For this report, 11 point defects in crystals that contain zinc were studied. Their maximum atomic spin moment and distance to the site's neighbours, as calculated with r2SCAN in the unnamed code, are shown in the table.

```
crystal     crystal structure                      defect  max. spin moment of an atom (μB)  mean distance to neighbours (Å)
V2ZnO4               I4_1/amd  Mn-doped, cell of 28 atoms                              3.46                           2.0294
Mg2ZnO3                  P2/m  Li-doped, cell of 48 atoms                              0.09                           2.1536
Ba3ZnN2O               P4/mmm  Si-doped, cell of 28 atoms                              0.17                           2.1654
KZnF3        cubic perovskite  Ag-doped, cell of 40 atoms                              0.50                           2.1692
Mg2Zn3O5                 R-3m                    16.7% Cu                              0.65                           2.2103
Cu2ZnSnS4                 I-4  Ta-doped, cell of 32 atoms                              0.51                           2.3499
ZnWO4                    P2/c  As-doped, cell of 24 atoms                              0.35                           2.3556
ZnSnP2                  I-42d   W-doped, cell of 32 atoms                              1.05                           2.3676
ZnS                    P6_3mc  Rh-doped, cell of 32 atoms                              1.74                           2.3786
Cu2ZnSnSe4                I-4                    12.5% Cr                              2.93                           2.4142
ZnGa2S4                 P-42m  Ag-doped, cell of 28 atoms                              0.14                           2.4743
```

Ag-doped ZnGa2S4 has the largest distance to the site's neighbours in the table (2.4743 Å), while the smallest distance to the site's neighbours belongs to Mn-doped V2ZnO4 (2.0294 Å). For this set of crystals, the distance to the site's neighbours does not follow the maximum atomic spin moment in any obvious way. The 5 crystals that contain oxygen have a mean distance to the site's neighbours of 2.1829 Å, while the others have a mean distance to the site's neighbours of 2.3590 Å.